## Table of density and mean nearest-neighbour distance for crystals of space group Pa-3

For 7 crystals of space group Pa-3, the table gives the density and mean nearest-neighbour distance as calculated with AM05 in SIESTA. The mean atomic mass is not a calculated result. It follows from the formula.

| crystal | density (g/cm³) | mean atomic mass (u) | mean nearest-neighbour distance (Å) |
|---|---|---|---|
| RuTe2 | 9.0 | 118.76 | 2.652 |
| RuSe2 | 8.1 | 86.34 | 2.474 |
| AlSb | 4.6 | 74.37 | 2.656 |
| RuS2 | 6.3 | 55.06 | 2.251 |
| NiS2 | 4.8 | 40.94 | 2.183 |
| FeS2 | 5.3 | 39.99 | 2.207 |
| ZnO2 | 5.6 | 32.46 | 1.690 |

Crystals with a higher mean atomic mass mostly have a larger mean nearest-neighbour distance as well. One departure is seen for RuTe2, whose mean atomic mass of 118.76 u is higher than the 74.37 u of AlSb, while its mean nearest-neighbour distance of 2.652 Å is smaller than the 2.656 Å of AlSb. Along RuS2 2.251 Å, RuSe2 2.474 Å, RuTe2 2.652 Å, where one element moves down its group, the mean nearest-neighbour distance rises step by step. AlSb shows the largest mean nearest-neighbour distance in the table, at 2.656 Å, while ZnO2 has the smallest, at 1.690 Å.